Calculated density of states near the Fermi level and distance to the site's neighbours of point defects in crystals that contain molybdenum

This table gives 11 point defects in crystals that contain molybdenum and their density of states near the Fermi level and distance to the site's neighbours. All values come from r2SCAN+rVV10 calculations run in VASP.

```
crystal     crystal structure                                            defect  DOS within 0.4 eV of the Fermi level (states/eV per atom)  mean distance to neighbours (Å)
TaMoS4                  P-6m2                                            25% Cl                                                       0.71                             2.56
TiMoTe4                 P-6m2  25% Sb, +1.5% biaxial strain in the (0001) plane                                                       0.70                             2.73
TiMoTe2Se2               P3m1                                             25% I                                                       0.59                             2.83
Ta2Mo2TeS7                 Cm                                          14.3% As                                                       0.48                             2.66
MoB2                 P6_3/mmc                                           12.5% C                                                       0.40                             1.70
TaWMo2P4                 Pmm2   25% As, −0.8% biaxial strain in the (001) plane                                                       0.35                             2.54
ReMoO6                   P4mm                                           16.7% F                                                       0.30                             1.94
NbW2MoSi8                Cmmm                                          12.5% Ga                                                       0.29                             2.66
ZrMoS4                  P-6m2                        As-doped, cell of 24 atoms                                                       0.22                             2.73
TiMo3S8                 P-6m2                                          8.33% Nb                                                       0.20                             2.44
TaW2MoS8                 Pmm2                        Bi-doped, cell of 24 atoms                                                       0.15                             2.65
```

TiMoTe2Se2 with 25% I has the largest distance to the site's neighbours in the table (2.83 Å). The smallest belongs to MoB2 with 12.5% C (1.70 Å). The density of states near the Fermi level does not follow the distance to the site's neighbours in any clear way here. A similar distance to the site's neighbours does not mean a similar density of states near the Fermi level. TaMoS4 with 25% Cl and TaWMo2P4 with 25% As have a distance to the site's neighbours of 2.56 Å and 2.54 Å, but a density of states near the Fermi level of 0.71 states/eV per atom and 0.35 states/eV per atom. The 3 crystals that contain tellurium have a mean distance to the site's neighbours of 2.74 Å. The others have a mean of 2.40 Å.